Table of ionisation energy, electron affinity and band gap: films that contain sulfur

Listed below are ionisation energy, electron affinity and band gap of 8 films that contain sulfur. All values were calculated with HSE06@PBE using GPAW. Before these calculations, all structures had been relaxed with PBE.

| crystal | crystal structure | film | ionisation energy (eV) | electron affinity (eV) | band gap (eV) |
|---|---|---|---|---|---|
| Sr2SO(11-20) | R-3m | 7.9 Å | 5.0 | 1.777 | 3.2 |
| Na4SnS4(001) | P-42_1c | 3.5 Å | 6.4 | 3.273 | 3.1 |
| Cd2SeS(11-20) | P3m1 | 6.4 Å | 6.6 | 3.932 | 2.6 |
| Zn2TeS(11-20) | R3m | 8.2 Å | 6.0 | 3.428 | 2.6 |
| CdS(11-20) | wurtzite | 10.5 Å | 6.7 | 4.183 | 2.5 |
| Ge4Se5S3(100) | C2 | 15.3 Å | 6.4 | 4.093 | 2.3 |
| In2S3(0001) | R-3c | 6.0 Å | 6.5 | 4.421 | 2.1 |
| WSBr(001) | F-43m | 10.1 Å | 4.9 | 3.386 | 1.5 |

- As a rule, though not in every case, the crystals with a higher ionisation energy also have a larger electron affinity.
- The tendency fails for Na4SnS4(001) and Zn2TeS(11-20): ionisation energy 6.4 eV against 6.0 eV, electron affinity 3.273 eV against 3.428 eV. The crystal with the higher ionisation energy, Na4SnS4(001), has the smaller electron affinity.
- At the ends of the electron affinity range stand Sr2SO(11-20), with 1.777 eV, and In2S3(0001), with 4.421 eV.